**Crystals that contain indium compared by effective electron mass and minimum direct gap**

Below are effective electron mass and minimum direct gap of 11 crystals that contain indium. None of the values is measured. They were computed in VASP with mBJ. Structure relaxation used a different method: PBEsol. Unlike the other columns, the mean atomic mass is taken from the formula.

```
crystal      structure  electron mass (mₑ)  minimum direct gap (eV)  mean atomic mass (u)
Al3InCd2Se8         C2                 0.3                    2.672                    75
In2Si2O7          C2/m                 0.4                    5.074                    36
In3As2P           P3m1                 0.1                    0.837                    88
LiInO2            R-3m                 0.4                    4.396                    38
Li2InBiS4         C2/m                 0.9                    2.638                    58
AlIn2Sb3            Cm                 0.1                    0.907                   104
Al3InO6             Pm                 0.7                    3.899                    29
ScZn3InO6          R3m                 0.4                    3.013                    41
In2CdS4         spinel                 0.2                    2.867                    67
Mg3In2GeO8          Cm                 0.4                    3.908                    36
AlGaIn2O6        P-6m2                 0.3                    4.208                    42
```

The minimum direct gap and the mean atomic mass tend to move in opposite directions. Crystals with a larger minimum direct gap mostly have a lower mean atomic mass. LiInO2 goes against this trend. Its minimum direct gap is larger than that of Al3InO6, 4.396 eV against 3.899 eV. Yet its mean atomic mass is higher, 38 u against 29 u.

For minimum direct gap, In2Si2O7 leads with 5.074 eV. In3As2P comes last with 0.837 eV. Of the crystals listed, 6 contain oxygen. On average, their minimum direct gap is 4.083 eV. For the others it is 1.984 eV.